Computed minimum direct gaps for crystals that contain phosphorus

For 10 crystals that contain phosphorus, the minimum direct gaps given below were calculated with HLE16 in VASP. Geometries come from a separate, earlier relaxation with HSE06. The mean atomic mass requires no calculation, since the formula alone fixes it. Calculations of this kind do not show whether all of these crystals can be made, and some of them exist only on paper.

| crystal | structure | mean atomic mass (u) | minimum direct gap (eV) |
|---|---|---|---|
| Li6PClO5 | F-43m | 14.47 | 7.012 |
| Li6PBrO5 | F-43m | 17.89 | 6.815 |
| AlGaAsP | Pmm2 | 50.65 | 1.971 |
| Ba4P2O | Cmce | 89.61 | 1.944 |
| GaInAsP | Pmm2 | 72.61 | 0.729 |
| AlGa2As2P | Imm2 | 57.87 | 1.612 |
| Al3Ga3Sb2As3P | Cm | 65.78 | 1.234 |
| InP | wurtzite | 72.90 | 1.257 |
| SrZn2P2 | P-3m1 | 56.07 | 1.770 |
| Li6PIO5 | F-43m | 21.50 | 6.693 |

The mean atomic mass broadly decreases as the minimum direct gap increases across the table. The trend does not hold for Ba4P2O relative to Al3Ga3Sb2As3P. The minimum direct gap is larger for Ba4P2O (1.944 eV) than for Al3Ga3Sb2As3P (1.234 eV), while the mean atomic mass is higher for Ba4P2O (89.61 u) than for Al3Ga3Sb2As3P (65.78 u). Moving down the group gives a steady decline in minimum direct gap: Li6PClO5 7.012 eV, Li6PBrO5 6.815 eV, Li6PIO5 6.693 eV.